Point defects in crystals that contain titanium: calculated change in volume per atom, distance to the site's neighbours and density of states near the Fermi level

We have now completed PBEsol calculations in the unnamed code for 12 point defects in crystals that contain titanium, and the table below gives the resulting change in volume per atom, distance to the site's neighbours and density of states near the Fermi level for each of them.

```
crystal,crystal structure,defect,change in volume (%),mean distance to neighbours (Å),DOS within 0.4 eV of the Fermi level (states/eV per atom)
Ti3C2F,P-4m2,25% N,-1.7,2.1558,0.75
Ti,hcp,"Zn-doped, cell of 36 atoms",-0.6,2.8403,1.25
Ti3In,P6_3/mmc,"Cd-doped, cell of 24 atoms",-0.2,2.9165,1.28
Ti2In5,P4/mbm,"Mg-doped, cell of 28 atoms",0.1,3.0296,0.70
Ti4NbRu5,P4/m,"Mo-doped, cell of 30 atoms",0.1,2.6827,0.57
ZrTi3Si4,Pm,3.12% Al,0.4,2.6419,0.40
TiTaC,Imma,6.25% Sc,0.7,2.2161,0.62
TiTaNb2C4,P2/m,"Hf-doped, cell of 32 atoms",0.7,2.2349,0.33
Ti2Rh,I4/mmm,10% Nb,1.1,2.8872,0.63
HfTiGa4,I-4m2,"Hg-doped, cell of 24 atoms",1.5,2.8573,0.37
Ti7C3N4,R3m,14.3% Zr,4.0,2.2524,0.31
TiWO4,Imm2,"Sc-doped, cell of 24 atoms",5.6,2.0639,0.29
```

The density of states near the Fermi level ranges from 0.29 states/eV per atom for Sc-doped TiWO4 up to 1.28 states/eV per atom for Cd-doped Ti3In. On the whole, crystals with a higher density of states near the Fermi level tend to have a smaller change in volume per atom, although the trend is not without exceptions. Against this trend, Ti2Rh with 10% Nb combines a higher density of states near the Fermi level than ZrTi3Si4 with 3.12% Al (0.63 states/eV per atom versus 0.40 states/eV per atom) with a change in volume per atom that is larger (1.1 % versus 0.4 %).